**Calculated elastic constant C33, band gap, shear modulus and transverse speed of sound for crystals that contain bromine**

The table lists elastic constant C33, band gap, shear modulus and transverse speed of sound for 19 crystals that contain bromine, all calculated with PBEsol in VASP 6.6.1.

| crystal | C33 (GPa) | band gap (eV) | shear modulus (GPa) | transverse speed of sound (km/s) |
|---|---|---|---|---|
| Co2BrN (P-4m2) | 200.02 | 0.00 | 21.03 | 1.80 |
| Cs2Cd2I3Br3 (R-3m) | 38.30 | 0.00 | 11.66 | 1.53 |
| Sc3C2Br (P-3m1) | 182.11 | 0.43 | 71.41 | 4.07 |
| MnInBr3 (R3m) | 40.75 | 0.64 | 12.25 | 1.61 |
| Rb2K2Br2O (I4/mmm) | 31.35 | 0.95 | 8.29 | 1.64 |
| Sr2AsBr (R-3m) | 41.48 | 1.28 | 18.68 | 2.09 |
| K2PtBr4 (P4/mmm) | 19.81 | 1.39 | 6.91 | 1.28 |
| Mg4AsBr3Cl2 (P-62m) | 80.53 | 1.98 | 10.84 | 1.89 |
| Li2CuBr3 (P-3m1) | 60.68 | 2.04 | 14.62 | 1.79 |
| Ca2BrN (R-3m) | 108.01 | 2.31 | 39.23 | 3.28 |
| K2AgBr3 (P-3m1) | 32.48 | 2.38 | 6.20 | 1.26 |
| SrHBr (P4/nmm) | 45.16 | 3.45 | 22.91 | 2.26 |
| CsBrO3 (R3m) | 25.40 | 3.92 | 10.59 | 1.55 |
| RbKIBr (P4/mmm) | 29.63 | 3.99 | 6.40 | 1.40 |
| CsBrF6 (R-3) | 28.83 | 4.03 | 6.06 | 1.27 |
| NaLiBr2 (P4/mmm) | 49.73 | 4.37 | 14.59 | 2.07 |
| K3BrCl2 (I4/mmm) | 40.95 | 4.67 | 9.26 | 2.00 |
| SrBrF (P4/nmm) | 51.44 | 5.02 | 23.58 | 2.20 |
| Li3BrCl2 (I4/mmm) | 58.83 | 5.63 | 21.61 | 2.82 |

- The highest elastic constant C33 in the table belongs to Co2BrN (200.02 GPa), the lowest elastic constant C33 to K2PtBr4 (19.81 GPa).
- On the whole, elastic constant C33 and shear modulus rise together. Where the elastic constant C33 is higher, the shear modulus is mostly higher too.
- Not every pair follows the tendency. The elastic constant C33 of Mg4AsBr3Cl2 is higher than that of Sr2AsBr (80.53 GPa versus 41.48 GPa), while its shear modulus of 10.84 GPa is lower than the 18.68 GPa of Sr2AsBr.